**Table of minimum direct gap, electron affinity and ionisation energy for films with (110) faces**

Each row of the table is one of 8 films with (110) faces, with its minimum direct gap, electron affinity and ionisation energy as obtained from rev-vdW-DF2 calculations in CP2K. Before these calculations, the structures had been relaxed with a different method, PBE.

| crystal | crystal structure | film | minimum direct gap (eV) | electron affinity (eV) | ionisation energy (eV) |
|---|---|---|---|---|---|
| SiSnC2(110) | I-42d | 6.7 Å | 0.52 | 4.8 | 5.27 |
| GaSb(110) | zinc blende | 13.2 Å | 0.48 | 4.2 | 4.58 |
| TaAgS3(110) | Cmcm | 9.9 Å | 0.53 | 5.5 | 5.69 |
| ReMoTe2S2(110) | Imm2 | 10.2 Å | 0.32 | 4.5 | 4.73 |
| AgGaS2(110) | I-42d | 8.2 Å | 1.59 | 4.6 | 6.15 |
| TiPtSi(110) | half-Heusler | 10.4 Å | 0.15 | 4.2 | 4.36 |
| GaCuSe2(110) | I-42d | 8.0 Å | 0.97 | 4.2 | 5.19 |
| Si2Sn(110) | Imma | 5.8 Å, H-capped | 2.74 | 3.0 | 5.21 |

The two ends of the ionisation energy column are AgGaS2(110), whose value of 6.15 eV is the highest, and TiPtSi(110), whose value of 4.36 eV is the lowest. The minimum direct gap mostly follows the ionisation energy, so that a higher ionisation energy tends to come with a larger minimum direct gap.

This does not hold for SiSnC2(110) and GaCuSe2(110). Although SiSnC2(110) has the higher ionisation energy of the two (5.27 eV against 5.19 eV), its minimum direct gap is smaller, at 0.52 eV against 0.97 eV. A similar ionisation energy does not mean a similar minimum direct gap here. The ionisation energy is 5.27 eV for SiSnC2(110) and 5.21 eV for Si2Sn(110), while the minimum direct gap is 0.52 eV and 2.74 eV. If only the 3 crystals that contain sulfur are considered, the mean ionisation energy is 5.52 eV. The remaining crystals give a mean of 4.92 eV.